In this exercise we work with 7 films that contain silicon, whose work function and density of states near the Fermi level were computed at the vdW-DF3-opt2 level in Quantum ESPRESSO 7.5. The crystal structures used here had previously been relaxed with PBEsol.

| crystal | film | work function (eV) | DOS within 0.2 eV of the Fermi level (states/eV per atom) |
|---|---|---|---|
| Hf4Nb2Si3(100) | 10 Å, Nb at the surface | 3.921 | 1.0 |
| Hf3Si2(101) | 8 Å, Hf at the surface | 4.014 | 0.8 |
| Hf2Si(100) | 10 Å, Hf at the surface | 3.336 | 0.7 |
| Hf13Ta2Si10(101) | 8 Å, Ta at the surface | 4.267 | 0.7 |
| Ti7Ru14Si5Pb2(110) | 15 Å, Pb at the surface | 4.363 | 0.5 |
| Hf5Si2Ge3Te5(100) | 10 Å, Si at the surface | 4.626 | 0.3 |
| TiRu2Si(110) | 15 Å, Si at the surface | 4.620 | 0.3 |

The work function ranges from 3.336 eV for Hf2Si(100) up to 4.626 eV for Hf5Si2Ge3Te5(100). As a rule, though not without exceptions, a larger work function goes with a lower density of states near the Fermi level in this table. Compare Hf3Si2(101) with Hf2Si(100). With 4.014 eV against 3.336 eV, Hf3Si2(101) has the larger work function, and still its density of states near the Fermi level is higher: 0.8 states/eV per atom against 0.7 states/eV per atom.